Calculated maximum atomic spin moment and maximum gap near the Fermi level of point defects in crystals that contain oxygen

The following table gives calculated values for 15 point defects in crystals that contain oxygen. The maximum atomic spin moment and maximum gap near the Fermi level were computed with r2SCAN, and all runs were performed with the unnamed plane-wave code.

```
crystal   crystal structure                                              defect  max. spin moment of an atom (μB)  max. gap near the Fermi level (eV)
La2Ti2O7              Fd-3m                          Nb-doped, cell of 44 atoms                               0.4                                3.24
MgO                wurtzite                                             2.78% N                               0.6                                2.01
LuVO4                I4_1/a          close pair of Se dopants, cell of 24 atoms                               0.8                                0.85
MgAl2O4                Cmcm                          Na-doped, cell of 42 atoms                               0.3                                5.73
SrTiO3               I4/mcm                          Mo-doped, cell of 40 atoms                               0.9                                1.68
MgMnTeO6               P312                   Mn interstitial, cell of 28 atoms                               2.6                                0.87
LiCr3O8                Pnnm           O vacancy (site 1 of 3), cell of 47 atoms                               2.3                                0.73
SiO2                  I-42d                          Br-doped, cell of 24 atoms                               0.1                                3.33
InGaZnO4                R3m                          Mg-doped, cell of 28 atoms                               0.1                                2.20
ZnAlInO4                R3m                        Zn vacancy, cell of 48 atoms                               0.3                                2.42
Li2GeO3              Cmc2_1                          Cl-doped, cell of 36 atoms                               0.2                                2.63
BeO                wurtzite                                             6.25% P                               0.3                                4.33
Si3GeO8                Cmmm          Si vacancy (site 2 of 2), cell of 23 atoms                               0.6                                4.65
Ca2VO3                 C2/m  O vacancy (next to 3 Ca and 3 V), cell of 47 atoms                               2.3                                1.46
HfSiO4             I4_1/amd                                              25% Re                               1.4                                1.40
```

Crystals with a larger maximum gap near the Fermi level tend to have a smaller maximum atomic spin moment, although the relation is not strict. The comparison of the Si vacancy in Si3GeO8 with Mg-doped InGaZnO4 runs against this tendency. Although the maximum gap near the Fermi level of the Si vacancy in Si3GeO8 is larger, at 4.65 eV compared with 2.20 eV, its maximum atomic spin moment of 0.6 μB is larger than the 0.1 μB of Mg-doped InGaZnO4. A further exception is found for Na-doped MgAl2O4 and Br-doped SiO2. The maximum gap near the Fermi level of Na-doped MgAl2O4 is larger (5.73 eV against 3.33 eV), yet its maximum atomic spin moment is larger than that of Br-doped SiO2 (0.3 μB against 0.1 μB).